This memo covers 10 crystals of three elements. Their band gaps come from LDA (VWN) calculations run in FLEUR MaX-R8.1 and are given in the table that follows. Structural relaxation was done separately, with PBE, ahead of the calculations reported here. The mean atomic mass in the table is not a calculated result. It follows directly from the formula.

```
crystal    structure  mean atomic mass (u)  band gap (eV)
ZrNb2N3        P-3m1                 53.18          0.000
Fe4Co3Ni        Cmmm                 57.36          0.000
ZrRuN2         P-3m1                 55.08          0.000
Al2Ni3Cu3       R-3m                 52.59          0.000
Yb2SO         P4/mmm                 98.54          0.000
Sr3SiSe         P3m1                 73.98          0.321
Al4SbAs3       P-43m                 56.81          0.641
ZrSi5C6         P3m1                 25.31          0.865
AlIn3O6           R3                 46.74          1.468
CaPb2Cl6      I4/mmm                 74.13          2.230
```

There is no clear connection here between band gap and mean atomic mass.

Expect band gaps from LDA (VWN) to be smaller than measured values in most cases.